Calculated effective hole mass, density and maximum zone-centre phonon frequency without LO shift for crystals of space group C2/m that contain nitrogen

Let's start with the table. It has 11 crystals of space group C2/m that contain nitrogen, and the effective hole mass, density and maximum zone-centre phonon frequency without LO shift for each come from calculations with r2SCAN in the unnamed code.

```
crystal     hole mass (mₑ)  density (g/cm³)  max. phonon at Γ, no LO shift (cm⁻¹)
Mg2ZnC3N6             1.00              3.0                               2119.97
YAl4N5                0.51              4.5                                812.00
Sc2Al2InN5            0.61              5.2                                727.14
Sc4AlInN6             0.52              5.1                                695.37
Sc3AlN4               0.41              4.2                                683.48
Sc4AlN5               0.40              4.3                                672.63
Y2Sc3AlN6             0.41              4.9                                642.19
YSc2N3                0.36              4.9                                625.17
Y2Sc2InN5             0.60              5.8                                602.11
Sc4In3N7              0.50              6.2                                590.38
YIn4N5                0.51              7.9                                578.99
```

Among these crystals, Mg2ZnC3N6 has the highest maximum zone-centre phonon frequency without LO shift, 2119.97 cm⁻¹, while YIn4N5 has the lowest, 578.99 cm⁻¹. If you sort by density, the maximum zone-centre phonon frequency without LO shift mostly goes down, so a higher density tends to come with a lower maximum zone-centre phonon frequency without LO shift. Against the trend, Sc2Al2InN5 has a higher density than Sc4AlN5, 5.2 g/cm³ against 4.3 g/cm³, and a maximum zone-centre phonon frequency without LO shift that is higher, 727.14 cm⁻¹ against 672.63 cm⁻¹. Going by the trend, YAl4N5 has the higher density, 4.5 g/cm³ against 4.2 g/cm³ for Sc3AlN4, so one would expect the usual ordering in maximum zone-centre phonon frequency without LO shift. It does not hold here either, since 812.00 cm⁻¹ for YAl4N5 is higher than 683.48 cm⁻¹ for Sc3AlN4.